# Crystals of space group Pmmm that contain palladium, calculated lattice parameter a, shear modulus and bulk modulus

Listed below are the lattice parameter a, shear modulus and bulk modulus of 9 crystals of space group Pmmm that contain palladium. All values were obtained from calculations with MACE-MPA-0 in MACE 0.3.16.

| crystal | a (Å) | shear modulus (GPa) | bulk modulus (GPa) |
|---|---|---|---|
| NiCu2Pd3Sn2 | 3.97 | 46.6 | 127.78 |
| NiPd3Si8 | 3.92 | 19.1 | 136.46 |
| Ni5Cu4Pd3Sn4 | 3.80 | 51.7 | 138.36 |
| MnFePd2 | 2.84 | 63.8 | 153.34 |
| MnFe2Pd3 | 2.80 | 67.3 | 156.36 |
| Fe2Co3Pd3 | 3.72 | 81.8 | 172.04 |
| Co3Pd | 2.60 | 91.1 | 178.68 |
| FeCoNiPd | 3.67 | 90.8 | 181.04 |
| FeNiPdIr | 3.63 | 96.9 | 210.13 |

- The largest lattice parameter a in the table is found for NiCu2Pd3Sn2 (3.97 Å), the smallest for Co3Pd (2.60 Å).
- A higher shear modulus tends to go with a smaller lattice parameter a in this table.
- This does not hold for Fe2Co3Pd3 and MnFePd2. The shear modulus of Fe2Co3Pd3 is higher (81.8 GPa against 63.8 GPa), but its lattice parameter a is larger (3.72 Å against 2.84 Å).
- Although the shear modulus of Co3Pd (91.1 GPa) is close to that of FeCoNiPd (90.8 GPa), their lattice parameter a differs clearly: 2.60 Å against 3.67 Å.

The calculations do not establish that every crystal listed can be made. Some are hypothetical and exist only on paper.